## Worked example: elastic constant C13, elastic constant C12 and Poisson's ratio of crystals that contain oxygen

Here the elastic constant C13, elastic constant C12 and Poisson's ratio of 12 crystals that contain oxygen are shown. Each value was calculated in UPET, with PET-OMAD-S as the method.

| crystal | structure | C13 (GPa) | C12 (GPa) | Poisson's ratio |
|---|---|---|---|---|
| LuBO3 | R-3c | 88.3 | 90.8 | 0.3715 |
| KLiO | I4/mmm | 18.3 | 26.1 | 0.3676 |
| LiPtClO6 | P312 | 19.4 | 125.6 | 0.3441 |
| RuO2 | rutile | 194.8 | 249.7 | 0.3438 |
| KO | P6_3/mmc | 16.6 | 49.1 | 0.3192 |
| YAuO2 | P6_3/mmc | 96.1 | 51.9 | 0.3086 |
| Ba2CaWO6 | I4/m | 70.9 | 80.0 | 0.3071 |
| InBO3 | R-3c | 105.6 | 134.2 | 0.3008 |
| WO2 | rutile | 166.7 | 305.0 | 0.2963 |
| LiOsO3 | R3c | 128.2 | 75.2 | 0.2869 |
| LiInO2 | I4_1/amd | 76.2 | 107.4 | 0.2603 |
| LiIO3 | P6_3 | 11.8 | 38.1 | 0.1899 |

For LuBO3, the Poisson's ratio is highest in the table, at 0.3715. For LiIO3, it is lowest, at 0.1899. If the elastic constant C13 and the Poisson's ratio of the crystals are compared, no clear pattern is found.